All ionisation energy and energy above the bulk values in the following table come from PBE+D4 calculations in CP2K. The table covers 8 sheets that contain selenium.

\begin{tabular}{lrrr}
\hline
crystal & form & ionisation energy (eV) & energy above the bulk (J/m²) \\
\hline
Bi4Te2Se3S & single layer & 5.362 & 0.379 \\
Bi2TeSe2 & 2 layers & 5.325 & 0.422 \\
Bi2Te2Se & 2 layers & 5.003 & 0.421 \\
BiSbTe2Se & 2 layers & 4.973 & 0.441 \\
InSe & 2 layers & 5.662 & 0.312 \\
Ga2TeSe & 2 layers & 5.307 & 0.327 \\
GaSe & 2 layers & 5.541 & 0.353 \\
Sb2Te2Se & single layer & 5.024 & 0.469 \\
\hline
\end{tabular}

A higher energy above the bulk tends to come with a lower ionisation energy here, although the pattern is not strict. There are exceptions, such as Bi4Te2Se3S and Ga2TeSe: Bi4Te2Se3S has the higher energy above the bulk (0.379 J/m² against 0.327 J/m²), yet its ionisation energy is higher (5.362 eV against 5.307 eV). Averaged over the 4 crystals that contain bismuth, the ionisation energy is 5.166 eV, against 5.383 eV for the rest.